For 17 crystals that contain zinc, the table gives the band gaps as calculated with HSE03. The calculations were run in VASP. The calculations start from structures that were relaxed earlier with r2SCAN. Unlike the other columns, the mean atomic mass needs no calculation, since it is fixed by the formula alone.

| crystal | structure | band gap (eV) | mean atomic mass (u) |
|---|---|---|---|
| Zn4TeSe2S | Cm | 1.87 | 72 |
| ZnCu2GeTe4 | I-4 | 0.40 | 97 |
| Zn4AlGaO7 | P6_3/mmc | 2.66 | 36 |
| CsZnF3 | cubic perovskite | 5.88 | 51 |
| Zn5Te3Se2 | C2/m | 0.00 | 87 |
| ZnSe | wurtzite | 2.27 | 72 |
| Zn2AgBO4 | I-42m | 1.85 | 39 |
| MgZnGeO4 | Cm | 2.93 | 32 |
| ZnSe | rock salt | 0.00 | 72 |
| ZnO | rock salt | 2.45 | 41 |
| Zn4As2Se | P-6m2 | 0.00 | 70 |
| Mg2Zn3O5 | Imm2 | 2.88 | 32 |
| MgZnSiO4 | Cm | 3.91 | 26 |
| ZnAlInO4 | Imma | 3.61 | 39 |
| ZnS | zinc blende | 3.20 | 49 |
| ZnSnSb2 | I-42d | 0.35 | 107 |
| ZnHgTeS | R3m | 0.00 | 106 |

Across most of the table, the crystals with a larger band gap are the ones with a lower mean atomic mass. This does not hold for CsZnF3 and Zn4AlGaO7. Although CsZnF3 has the larger band gap of the two (5.88 eV against 2.66 eV), its mean atomic mass is higher, at 51 u against 36 u. If only the 4 crystals that contain tellurium are considered, the mean band gap is 0.57 eV. The remaining crystals give a mean of 2.46 eV. Not every crystal considered here is necessarily one that can be made, and calculations like these do not settle the question. Some exist only on paper.